## A table of isotopically pure lattice thermal conductivity at 300 K, maximum zone-centre phonon frequency without LO shift and longitudinal speed of sound for crystals that contain arsenic

The values in the table below are the isotopically pure lattice thermal conductivity at 300 K, maximum zone-centre phonon frequency without LO shift and longitudinal speed of sound of 9 crystals that contain arsenic, calculated with PBEsol using the unnamed plane-wave code.

```
crystal	structure	lattice thermal conductivity at 300 K, single isotopes (W/(m K))	max. phonon at Γ, no LO shift (cm⁻¹)	longitudinal speed of sound (km/s)
Al4Sb3As	Amm2	30.0	348	4.9
In2CuAsTe2	I-4m2	9.0	207	3.7
AlIn5As2P4	P3m1	10.9	446	4.6
AlGaBiAs	P3m1	4.7	341	3.8
Al3AsP2	P-4m2	37.6	462	7.0
In6As5P	P3m1	19.0	308	4.1
AlAs	zinc blende	73.4	353	5.8
CuGeAsS	R3m	18.1	364	5.0
In5AsP4	Imm2	33.2	330	4.6
```

No crystal in the table has a longitudinal speed of sound above that of Al3AsP2, which is 7.0 km/s, or below that of In2CuAsTe2, which is 3.7 km/s. The longitudinal speed of sound and the maximum zone-centre phonon frequency without LO shift broadly go together here, so that a higher longitudinal speed of sound usually comes with a higher maximum zone-centre phonon frequency without LO shift. Not every pair fits, though. AlAs has a longitudinal speed of sound of 5.8 km/s and AlIn5As2P4 one of 4.6 km/s, so AlAs is the one with the higher longitudinal speed of sound, and still its maximum zone-centre phonon frequency without LO shift of 353 cm⁻¹ is lower than the 446 cm⁻¹ of AlIn5As2P4. Averaged over the 4 crystals that contain indium, the longitudinal speed of sound is 4.2 km/s, compared with 5.3 km/s for the rest.